### Electron affinity and band gap across films with (010) faces

Table below has 12 films with (010) faces. Columns: electron affinity and band gap. All values calculated with WC in SIESTA 5.4.2. Before these runs, all structures were relaxed with r2SCAN.

| crystal | crystal structure | film | electron affinity (eV) | band gap (eV) |
|---|---|---|---|---|
| Li2TiO3(010) | C2/c | 12.8 Å | 4.4 | 1.89 |
| ZnSnAsP(010) | Cc | 12.2 Å | 4.4 | 0.56 |
| Ge2TeSe(010) | Cm | 12.1 Å | 4.1 | 0.75 |
| Sn2Te5(010) | C2/m | 4.3 Å | 3.8 | 1.05 |
| ScTaO4(010) | P2/c | 5.7 Å | 3.0 | 4.04 |
| Al3GaIn2As3P3(010) | Cm | 18.2 Å | 4.0 | 1.09 |
| In3SbAsP(010) | Cm | 6.6 Å | 4.4 | 0.46 |
| AlGaInAs3(010) | Imm2 | 10.3 Å | 4.1 | 0.78 |
| Na5LiC6(010) | Imm2 | 18.2 Å | 1.2 | 3.29 |
| Ge2Sb2Te5(010) | Cm | 6.0 Å | 3.8 | 0.79 |
| MgZnO2(010) | Pmc2_1 | 11.2 Å | 3.2 | 1.87 |
| Sc2Ge2Te4Se(010) | Cm | 11.5 Å | 3.8 | 1.09 |

Largest value of band gap is for ScTaO4(010) (4.04 eV). Smallest is for In3SbAsP(010) (0.46 eV). Band gap and electron affinity tend to move in opposite directions here. There are exceptions. One case that does not fit: Li2TiO3(010) against Ge2Sb2Te5(010). The band gap of Li2TiO3(010) is larger (1.89 eV against 0.79 eV). Its electron affinity is larger (4.4 eV against 3.8 eV). Split the table. The 3 crystals that contain oxygen have a mean band gap of 2.60 eV. The remaining ones have 1.10 eV.